**Crystals of space group C222: formation energy and mean nearest-neighbour distance**

This page collects the calculated formation energy and mean nearest-neighbour distance of 10 crystals of space group C222, obtained with PBEsol in VASP. The mean atomic mass column is derived from the formula, not computed.

| crystal | formation energy (eV/atom) | mean nearest-neighbour distance (Å) | mean atomic mass (u) |
|---|---|---|---|
| In4AuPdSb4 | −0.129 | 2.790 | 125 |
| Na4AuPd3Pb4 | −0.264 | 2.879 | 120 |
| NiCuSn8 | −0.097 | 2.702 | 107 |
| AuPtGe8 | −0.041 | 2.598 | 97 |
| Ti2NbGe6 | −0.497 | 2.649 | 69 |
| V2Zn5In | 0.166 | 2.667 | 68 |
| TiTaSi3Ge | −0.554 | 2.556 | 64 |
| TiPb2O6 | −1.335 | 1.911 | 62 |
| Mg3Cu3Ag2 | −0.063 | 2.692 | 60 |
| Zr2TiSnO8 | −2.950 | 2.004 | 40 |

Where the mean atomic mass is higher, the mean nearest-neighbour distance is usually larger too. AuPtGe8 and Mg3Cu3Ag2 are an exception. With 97 u against 60 u, AuPtGe8 has the higher mean atomic mass, yet its mean nearest-neighbour distance of 2.598 Å is smaller than the 2.692 Å of Mg3Cu3Ag2. At 2.879 Å, the mean nearest-neighbour distance of Na4AuPd3Pb4 is the largest in the table. At 1.911 Å, that of TiPb2O6 is the smallest.